Net spin moment per atom and Fermi velocity of crystals of the CsCl type

Each row holds one of 11 crystals of the CsCl type, together with its net spin moment per atom and Fermi velocity. The values come from PBEsol calculations run in FLEUR MaX-R8.1. These calculations start from structures that had already been relaxed with PBE.

| crystal | net moment per atom (μB) | mean Fermi velocity (×10⁵ m/s) |
|---|---|---|
| MnAu | 2.07 | 6.38 |
| MnNi | 2.20 | 3.55 |
| BeCo | 0.20 | 3.50 |
| RuMo | 0.14 | 3.14 |
| AlFe | 0.36 | 3.10 |
| CoRh | 1.58 | 2.97 |
| ZrCu | 0.00 | 2.92 |
| TiCu | 0.44 | 2.83 |
| FePd | 1.72 | 2.74 |
| CoPt | 1.16 | 2.38 |
| CoPd | 1.13 | 2.37 |

Of all entries, MnNi has the largest net spin moment per atom (2.20 μB) and ZrCu the smallest (0.00 μB). No clear connection between net spin moment per atom and Fermi velocity can be seen in these data.